Here we look at 10 point defects in crystals that contain tantalum. For each of them the table gives the maximum gap near the Fermi level and maximum atomic spin moment, calculated with r2SCAN in VASP 6.6.1.

```
crystal,crystal structure,defect,max. gap near the Fermi level (eV),max. spin moment of an atom (μB)
YTaO4,P2/c,"Y vacancy, cell of 23 atoms",3.01,0.52
Ta2O5,Cmmm,10% H,2.86,0.30
NaLiTa2O6,R3,"Na vacancy, cell of 39 atoms",4.94,0.09
KTaO3,cubic perovskite,"Ta vacancy, cell of 39 atoms",1.72,0.53
TaNbO5,P2_1/m,5% N,0.74,0.56
TaCu3S4,P-43m,"I-doped, cell of 32 atoms",1.66,0.43
CaTaAlO5,C2/c,"Cd-doped, cell of 32 atoms",3.69,0.25
ScTaSi2O8,I-4m2,"Ga-doped, cell of 36 atoms",3.85,0.13
Li2TaNbO6,R3,"Sn-doped, cell of 40 atoms",3.84,0.19
Lu2TaNbO8,P2,"Nb-on-Lu antisite (site 2 of 2), cell of 24 atoms",2.87,1.37
```

Of all the crystals listed, the Na vacancy in NaLiTa2O6 has the largest maximum gap near the Fermi level, at 4.94 eV. The smallest maximum gap near the Fermi level belongs to TaNbO5 with 5% N, at 0.74 eV. Crystals with a larger maximum gap near the Fermi level tend to have a smaller maximum atomic spin moment. We should not read too much into this tendency. For the Nb-on-Lu antisite in Lu2TaNbO8 the maximum gap near the Fermi level is 2.87 eV and for I-doped TaCu3S4 it is 1.66 eV, so the Nb-on-Lu antisite in Lu2TaNbO8 has the larger maximum gap near the Fermi level. Its maximum atomic spin moment, however, is larger, at 1.37 μB against 0.43 μB.